# Maximum atomic spin moment and maximum atomic orbital moment: results for point defects in crystals that contain zinc

For 10 point defects in crystals that contain zinc, maximum atomic spin moment and maximum atomic orbital moment were calculated with PBEsol+SOC using VASP 6.6.1. The results are listed below. All structures had been relaxed with r2SCAN before these calculations.

```json
[
  {"crystal": "Zn3MoN4", "crystal structure": "Pmn2_1", "defect": "C-doped, cell of 32 atoms", "max. spin moment of an atom (μB)": 0.2, "max. orbital moment of an atom (μB)": 0.00},
  {"crystal": "ZnSiO3", "crystal structure": "R-3", "defect": "Fe-doped, cell of 40 atoms", "max. spin moment of an atom (μB)": 1.7, "max. orbital moment of an atom (μB)": 0.01},
  {"crystal": "Y2ZnNiO6", "crystal structure": "R-3", "defect": "Al-doped, cell of 40 atoms", "max. spin moment of an atom (μB)": 0.2, "max. orbital moment of an atom (μB)": 0.02},
  {"crystal": "ZnAl2O4", "crystal structure": "spinel", "defect": "Ni-doped, cell of 56 atoms", "max. spin moment of an atom (μB)": 0.7, "max. orbital moment of an atom (μB)": 0.03},
  {"crystal": "ZnS", "crystal structure": "P6_3mc", "defect": "Re-doped, cell of 36 atoms", "max. spin moment of an atom (μB)": 0.6, "max. orbital moment of an atom (μB)": 0.07},
  {"crystal": "TiZnO3", "crystal structure": "R-3", "defect": "Ag-doped, cell of 40 atoms", "max. spin moment of an atom (μB)": 0.4, "max. orbital moment of an atom (μB)": 0.08},
  {"crystal": "ZnSiN2", "crystal structure": "I-42d", "defect": "Cu-doped, cell of 40 atoms", "max. spin moment of an atom (μB)": 0.5, "max. orbital moment of an atom (μB)": 0.10},
  {"crystal": "Cu2ZnSnS4", "crystal structure": "I-4", "defect": "Co-doped, cell of 32 atoms", "max. spin moment of an atom (μB)": 2.0, "max. orbital moment of an atom (μB)": 0.13},
  {"crystal": "ZnAg2I4", "crystal structure": "Pmn2_1", "defect": "Fe-doped, cell of 28 atoms", "max. spin moment of an atom (μB)": 3.3, "max. orbital moment of an atom (μB)": 0.14},
  {"crystal": "ZnO", "crystal structure": "zinc blende", "defect": "Co-doped, cell of 32 atoms", "max. spin moment of an atom (μB)": 2.5, "max. orbital moment of an atom (μB)": 0.17}
]
```

The table shows a tendency for maximum atomic spin moment to be larger where maximum atomic orbital moment is larger. An exception: Ag-doped TiZnO3 has a maximum atomic orbital moment of 0.08 μB against 0.01 μB for Fe-doped ZnSiO3, so the larger value, but a maximum atomic spin moment of 0.4 μB against 1.7 μB, which is smaller.